The table lists 7 crystals of three elements. For each, the mean nearest-neighbour distance and birefringence come from PBE calculations run in VASP.

| crystal | structure | mean nearest-neighbour distance (Å) | birefringence, extraordinary less ordinary index |
|---|---|---|---|
| Rb2TeBr6 | Fm-3m | 2.998 | 0.0000 |
| CsMgBr3 | P6_3/mmc | 2.939 | 0.0270 |
| VCoSn | half-Heusler | 2.514 | 0.0000 |
| Zn3BeS4 | P-43m | 2.225 | 0.0000 |
| Sc3GaO6 | R-3 | 2.032 | -0.1104 |
| ScGaO3 | R32 | 2.016 | -0.0745 |
| HfTiO4 | I-4m2 | 1.997 | -0.1459 |

Crystals with a higher birefringence mostly have a larger mean nearest-neighbour distance as well, though not without exceptions. An exception is CsMgBr3: its birefringence is higher than that of Rb2TeBr6 (0.0270 against 0.0000), yet its mean nearest-neighbour distance is smaller (2.939 Å against 2.998 Å).